Calculated band gaps of crystals of space group I-42d

The table lists the band gaps of 9 crystals of space group I-42d, which we calculate with SCAN in GPAW 26.7.0. All structures have already been relaxed with r2SCAN, and we use them as they are. The formula alone gives the mean atomic mass, so this column is not a calculated result.

| crystal | band gap (eV) | mean atomic mass (u) |
|---|---|---|
| Hg2TeS | 0.00 | 140.2 |
| Cu2TeS | 0.00 | 71.7 |
| GaAuTe2 | 0.00 | 130.5 |
| AlAuTe2 | 0.40 | 119.8 |
| GaCuSe2 | 0.47 | 72.8 |
| GaAgTe2 | 0.51 | 108.2 |
| InAgS2 | 0.70 | 71.7 |
| Mg2TeS | 3.09 | 52.1 |
| GaAlN2 | 3.49 | 31.2 |

Crystals with a higher mean atomic mass mostly have a smaller band gap. GaAgTe2 and Cu2TeS go against this tendency: GaAgTe2 has the higher mean atomic mass (108.2 u against 71.7 u), yet its band gap is larger, 0.51 eV against 0.00 eV.